**Maximum zone-centre phonon frequency without LO shift and formation energy across a set of crystals of space group C2/m**

In the following table, 14 crystals of space group C2/m are compared by their maximum zone-centre phonon frequency without LO shift and formation energy. These values come from calculations with PET-OMat-S in UPET.

```
crystal     max. phonon at Γ, no LO shift (cm⁻¹)  formation energy (eV/atom)
Zr4CN3                                     579.2                      -1.626
CaLa5                                      143.6                       0.028
HfSiGe4N8                                  824.3                      -0.331
HfMo2N3                                    570.6                      -0.788
Ge3Te2Se                                   158.5                      -0.110
ZrAg2PbS4                                  283.7                      -0.693
CoNiCu                                     280.1                       0.051
Ta2NbC3                                    658.0                      -0.606
HfTa2C3                                    691.6                      -0.800
Y2AlSi2Sn                                  301.1                      -0.533
Zr2ZnAl2Ni                                 363.4                      -0.444
In2Ni3Bi2                                  186.7                      -0.031
Ag3W5                                      205.4                       0.638
LiNiAgTe2                                  446.4                      -0.077
```

HfSiGe4N8 has the highest maximum zone-centre phonon frequency without LO shift in the table (824.3 cm⁻¹), while the lowest maximum zone-centre phonon frequency without LO shift belongs to CaLa5 (143.6 cm⁻¹). Crystals with a higher formation energy mostly have a lower maximum zone-centre phonon frequency without LO shift, although this is a tendency and not a strict rule. HfSiGe4N8 departs from this tendency: its formation energy is higher than that of HfMo2N3 (-0.331 eV/atom against -0.788 eV/atom), yet its maximum zone-centre phonon frequency without LO shift is higher (824.3 cm⁻¹ against 570.6 cm⁻¹). Likewise, CoNiCu does not follow the pattern when it is compared with Ge3Te2Se. With 0.051 eV/atom for CoNiCu and -0.110 eV/atom for Ge3Te2Se, CoNiCu has the higher formation energy, but its maximum zone-centre phonon frequency without LO shift is higher (280.1 cm⁻¹ against 158.5 cm⁻¹). A mean maximum zone-centre phonon frequency without LO shift of 695.5 cm⁻¹ is found for the 3 crystals that contain hafnium, while the other crystals have a mean of 327.8 cm⁻¹.

These results do not show whether each crystal can be produced in practice, and some of the structures exist only on paper.